**Layer spacing, mean nearest-neighbour distance and interlayer binding energy across sheets that contain sulfur**

Table entries give the layer spacing, mean nearest-neighbour distance and interlayer binding energy for 12 sheets that contain sulfur. These values come from PET-MAD-S 1.6+D3(BJ) calculations carried out in UPET.

```
crystal                          form  layer spacing (Å)  mean nearest-neighbour distance (Å)  binding energy of the two layers (J/m²)
Bi2Te2S           parallel, Te over S            10.1413                               3.0124                                     0.33
HfS2               parallel, S over S             6.3868                               2.5406                                     0.22
ZrSeS            parallel, Se over Zr             6.0957                               2.6077                                     0.33
GaS         parallel, S over a hollow             7.7211                               2.3286                                     0.30
As2Te2S          parallel, Te over As             9.8125                               2.7573                                     0.35
GaInS2   turned 180°, S over a hollow             7.8974                               2.4327                                     0.29
GaInSeS           parallel, S over Se             8.7401                               2.4929                                     0.17
WS2                parallel, S over W             6.1443                               2.4084                                     0.48
Bi2S3              parallel, S over S            10.1945                               2.7713                                     0.16
PtS2              parallel, S over Pt             5.3280                               2.3881                                     0.46
MoS2           turned 180°, S over Mo             6.1634                               2.4043                                     0.43
In2SeS        turned 180°, Se over In             8.3103                               2.5836                                     0.30
```

The table shows a tendency for the mean nearest-neighbour distance to grow as the layer spacing grows. The tendency does not hold for GaS and ZrSeS. Of the two, GaS has the larger layer spacing, at 7.7211 Å compared with 6.0957 Å. Its mean nearest-neighbour distance, however, is smaller: 2.3286 Å compared with 2.6077 Å. GaInS2 and HfS2 likewise do not follow the tendency. With 7.8974 Å, GaInS2 has a larger layer spacing than HfS2, which reaches 6.3868 Å. The mean nearest-neighbour distance of GaInS2 is nonetheless smaller, at 2.4327 Å against 2.5406 Å. The mean nearest-neighbour distance ranges from 2.3286 Å for GaS to 3.0124 Å for Bi2Te2S.